Calculated net spin moment per atom and work function for films that contain sulfur

The 9 films that contain sulfur in the following table were each treated with PBEsol in VASP, and the table shows the calculated net spin moment per atom and work function.

| crystal | crystal structure | film | net moment per atom (μB) | work function (eV) |
|---|---|---|---|---|
| Ti3Nb3S2O10(100) | – | 10 Å, S at the surface | 0.067 | 5.29 |
| GdS(110) | rock salt | 3.9 Å | 3.673 | 2.90 |
| EuS(001) | rock salt | 11.4 Å | 3.472 | 2.59 |
| NaCrS2(11-20) | R-3m | 5.3 Å | 0.500 | 3.81 |
| MnFeSeS(11-20) | R3m | 3.5 Å | 1.244 | 4.82 |
| Ce2SO2(0001) | – | 12 Å, S at the surface | 0.375 | 5.46 |
| Cu3SO2(101) | – | 8 Å, S at the surface | 0.047 | 5.34 |
| MnS2(001) | Pa-3 | 5.4 Å | 1.000 | 4.75 |
| CrCuS2(11-20) | R3m | 6.9 Å | 0.750 | 4.82 |

On the whole, the net spin moment per atom is smaller where the work function is larger. MnFeSeS(11-20) and NaCrS2(11-20) go against this tendency. The work function is larger for MnFeSeS(11-20) (4.82 eV) than for NaCrS2(11-20) (3.81 eV), whereas the net spin moment per atom of MnFeSeS(11-20), 1.244 μB, is larger than that of NaCrS2(11-20), 0.500 μB. The 3 crystals that contain oxygen have a mean work function of 5.36 eV, compared with 3.95 eV for the others.